Here are 7 point defects in crystals that contain tin. We calculated their change in volume per atom and distance to the site's neighbours with LDA, using SIESTA 5.4.2.

```
crystal	crystal structure	defect	change in volume (%)	mean distance to neighbours (Å)
Si4Ge3Sn	Pm	16.7% Bi	4.28	2.68
SiSn	Imm2	16.7% Bi, −1.2% biaxial strain in the (001) plane	1.57	2.80
Ba2ZrSnO6	P4/mmm	8.33% N	0.95	2.08
Si4Sn	C2/m	16.7% Bi	0.44	2.68
Si4Ge7Sn	P3m1	25% P	-0.18	2.48
Li2CuSn	F-43m	25% Ni	-1.32	2.62
Sr2HfSnO6	I4/m	Al-doped, cell of 40 atoms	-1.96	1.93
```

Now compare the change in volume per atom with the distance to the site's neighbours. A larger change in volume per atom mostly comes with a larger distance to the site's neighbours. The trend isn't perfect. Compare Ba2ZrSnO6 with 8.33% N with Li2CuSn with 25% Ni. Change in volume per atom: 0.95 % and -1.32 %. Distance to the site's neighbours: 2.08 Å and 2.62 Å. So Ba2ZrSnO6 with 8.33% N has the larger change in volume per atom, but its distance to the site's neighbours is smaller. The distance to the site's neighbours runs from 1.93 Å for Al-doped Sr2HfSnO6 up to 2.80 Å for SiSn with 16.7% Bi.